**A comparison of distance to the site's neighbours, maximum gap near the Fermi level and change in volume per atom across point defects in crystals that contain antimony**

Using PBEsol in VASP, I worked out the distance to the site's neighbours, maximum gap near the Fermi level and change in volume per atom for 11 point defects in crystals that contain antimony, and these calculated values make up the table below.

<table>
<tr><th>crystal</th><th>crystal structure</th><th>defect</th><th>mean distance to neighbours (Å)</th><th>max. gap near the Fermi level (eV)</th><th>change in volume (%)</th></tr>
<tr><td>Al4Sb3As</td><td>P-43m</td><td>Ge-doped, cell of 32 atoms</td><td>2.46</td><td>0.7</td><td>-1.4</td></tr>
<tr><td>LuNiSb</td><td>half-Heusler</td><td>Sc-doped, cell of 24 atoms</td><td>2.63</td><td>0.2</td><td>-0.8</td></tr>
<tr><td>Li3Sb</td><td>P6_3/mmc</td><td>16.7% Hg</td><td>2.91</td><td>0.4</td><td>2.1</td></tr>
<tr><td>K2Mg2SbAs</td><td>C2/c</td><td>Se-doped, cell of 24 atoms</td><td>2.77</td><td>1.1</td><td>1.5</td></tr>
<tr><td>Cs3Sb2Cl9</td><td>P321</td><td>Te-doped, cell of 28 atoms</td><td>2.86</td><td>1.6</td><td>3.1</td></tr>
<tr><td>Al2Ga2SbAs3</td><td>Pmm2</td><td>Ge-doped, cell of 32 atoms</td><td>2.44</td><td>0.3</td><td>-1.4</td></tr>
<tr><td>InAlSb2</td><td>I-42d</td><td>Sn-doped, cell of 32 atoms</td><td>2.71</td><td>0.5</td><td>0.0</td></tr>
<tr><td>Al4SbAs3</td><td>P-43m</td><td>Si-doped, cell of 32 atoms</td><td>2.44</td><td>0.5</td><td>0.0</td></tr>
<tr><td>AlGaSbAs</td><td>R3m</td><td>Si-doped, cell of 28 atoms</td><td>2.40</td><td>0.3</td><td>-2.1</td></tr>
<tr><td>AlGa3Sb2As2</td><td>P-4m2</td><td>8.33% Zn</td><td>2.46</td><td>0.3</td><td>-0.4</td></tr>
<tr><td>TiCoSb</td><td>R3m</td><td>12.5% Fe, −2% biaxial strain in the (111) plane</td><td>2.50</td><td>1.0</td><td>0.5</td></tr>
</table>

- Te-doped Cs3Sb2Cl9 comes out with the largest maximum gap near the Fermi level in the table, 1.6 eV, whilst Sc-doped LuNiSb has the smallest maximum gap near the Fermi level, 0.2 eV.
- On the whole, crystals with a larger maximum gap near the Fermi level also have a larger change in volume per atom, although the pattern is not perfect.
- Ge-doped Al4Sb3As goes against this. Its maximum gap near the Fermi level is larger than that of Li3Sb with 16.7% Hg (0.7 eV against 0.4 eV), yet its change in volume per atom is smaller (-1.4 % against 2.1 %).
- Another case that does not fit is Si-doped AlGaSbAs against Sc-doped LuNiSb. Although Si-doped AlGaSbAs has the larger maximum gap near the Fermi level, at 0.3 eV rather than 0.2 eV, its change in volume per atom of -2.1 % is smaller than the -0.8 % calculated for Sc-doped LuNiSb.
- Taking the 3 crystals that contain gallium on their own gives a mean maximum gap near the Fermi level of 0.3 eV, while the rest of the table averages 0.8 eV.